# Calculated volume per atom, minimum direct gap and density for crystals of space group P6_3/mmc

The table lists volume per atom, minimum direct gap and density for 11 crystals of space group P6_3/mmc, calculated with rVV10 in Quantum ESPRESSO. The mean atomic mass follows from the chemical formula and is therefore not an output of the calculations.

```json
[
  {"crystal": "WTe2", "volume per atom (Å³)": 26.717, "mean atomic mass (u)": 146.35, "minimum direct gap (eV)": 0.89, "density (g/cm³)": 9.2},
  {"crystal": "WSe2", "volume per atom (Å³)": 21.250, "mean atomic mass (u)": 113.93, "minimum direct gap (eV)": 1.41, "density (g/cm³)": 8.9},
  {"crystal": "MoSe2", "volume per atom (Å³)": 21.269, "mean atomic mass (u)": 84.63, "minimum direct gap (eV)": 1.31, "density (g/cm³)": 6.6},
  {"crystal": "PbSe", "volume per atom (Å³)": 36.872, "mean atomic mass (u)": 143.09, "minimum direct gap (eV)": 1.09, "density (g/cm³)": 6.4},
  {"crystal": "InCuO2", "volume per atom (Å³)": 14.275, "mean atomic mass (u)": 52.59, "minimum direct gap (eV)": 0.57, "density (g/cm³)": 6.1},
  {"crystal": "CrSe2", "volume per atom (Å³)": 19.395, "mean atomic mass (u)": 69.98, "minimum direct gap (eV)": 0.70, "density (g/cm³)": 6.0},
  {"crystal": "GaCuO2", "volume per atom (Å³)": 11.572, "mean atomic mass (u)": 41.32, "minimum direct gap (eV)": 1.37, "density (g/cm³)": 5.9},
  {"crystal": "NaNbS2", "volume per atom (Å³)": 18.228, "mean atomic mass (u)": 45.00, "minimum direct gap (eV)": 1.34, "density (g/cm³)": 4.1},
  {"crystal": "GaP", "volume per atom (Å³)": 25.280, "mean atomic mass (u)": 50.35, "minimum direct gap (eV)": 0.91, "density (g/cm³)": 3.3},
  {"crystal": "BN", "volume per atom (Å³)": 9.144, "mean atomic mass (u)": 12.41, "minimum direct gap (eV)": 3.58, "density (g/cm³)": 2.3},
  {"crystal": "AlS", "volume per atom (Å³)": 22.299, "mean atomic mass (u)": 29.52, "minimum direct gap (eV)": 2.40, "density (g/cm³)": 2.2}
]
```

The highest density in the table belongs to WTe2 (9.2 g/cm³), the lowest to AlS (2.2 g/cm³). In general, where the mean atomic mass is higher, the density is higher too. Compare GaP (mean atomic mass 50.35 u, density 3.3 g/cm³) with GaCuO2 (mean atomic mass 41.32 u, density 5.9 g/cm³). Here the crystal with the higher mean atomic mass has the lower density. GaP has the heavier atoms, yet the lower density. This follows from its volume per atom of 25.280 Å³, compared with 11.572 Å³ for GaCuO2: the gain in volume exceeds the gain in mass. Of the crystals in the table, 4 contain selenium. Their mean density is 7.0 g/cm³, compared with 4.7 g/cm³ for the others. For CrSe2 6.0 g/cm³, MoSe2 6.6 g/cm³, WSe2 8.9 g/cm³, which differ only in one element taken from successive periods of the same group, each step down the group raises the density.